# Crystals that contain bromine compared by elastic constant C44, Debye temperature and volume per atom

For 9 crystals that contain bromine, the elastic constant C44, Debye temperature and volume per atom were calculated in SIESTA at the PBE level and are listed below.

| crystal | structure | C44 (GPa) | elastic Debye temperature (K) | volume per atom (Å³) |
|---|---|---|---|---|
| Tl3Br2Cl | P-6m2 | 8 | 97.6 | 37.678 |
| KTlBr2 | P-3m1 | 11 | 121.9 | 37.028 |
| Cs2InBiBr6 | Fm-3m | 3 | 124.1 | 41.265 |
| Cs2InSbBr6 | Fm-3m | 3 | 129.8 | 40.062 |
| CsBr | CsCl type | 7 | 136.2 | 39.679 |
| Cu4Br3Cl | Pm-3m | 8 | 170.2 | 19.388 |
| Li3AuBr4 | I4/mmm | 11 | 186.7 | 22.858 |
| NaLiBrCl | R3m | 17 | 272.1 | 22.002 |
| Ti4P2IBr | P-6m2 | 68 | 402.2 | 18.294 |

- Crystals with a higher elastic constant C44 mostly have a smaller volume per atom, though not in every case.
- One exception: KTlBr2 has the higher elastic constant C44 (11 GPa against 8 GPa for Cu4Br3Cl), yet its volume per atom (37.028 Å³) is larger than that of Cu4Br3Cl (19.388 Å³).
- Volume per atom ranges from 18.294 Å³ for Ti4P2IBr up to 41.265 Å³ for Cs2InBiBr6.